Films that contain platinum: work function and density of states near the Fermi level

This memo reports work function and density of states near the Fermi level for 10 films that contain platinum. All values come from PW91 calculations in SIESTA. Before these runs, PBEsol relaxes each crystal structure.

| crystal | crystal structure | film | work function (eV) | DOS within 0.2 eV of the Fermi level (states/eV per atom) |
|---|---|---|---|---|
| PdPt4(100) | C2/m | 4.0 Å | 5.558 | 1.879 |
| Fe3Pt(111) | Cu3Au type | 4.2 Å | 4.601 | 1.088 |
| YZrPt2(010) | Amm2 | 3.5 Å | 2.216 | 0.695 |
| CoPtSiGe(100) | Pmn2_1 | 3.5 Å | 4.666 | 0.624 |
| NiPtGe2(010) | Pmc2_1 | 6.0 Å | 4.557 | 0.615 |
| CoPtO2(11-20) | R-3m | 7.0 Å | 4.443 | 0.578 |
| PtTe(10-11) | R-3m | 10.1 Å | 4.691 | 0.575 |
| CoPtSi2(100) | Pmn2_1 | 8.6 Å | 4.680 | 0.508 |
| Al2Ni2Pt(0001) | – | 10 Å, Pt at the surface | 4.118 | 0.504 |
| PtTeSe(11-20) | P3m1 | 5.9 Å | 5.103 | 0.314 |

The table shows no clear relation between the density of states near the Fermi level and the work function. At 5.558 eV, the work function of PdPt4(100) is the largest in the set. YZrPt2(010) has the smallest, 2.216 eV.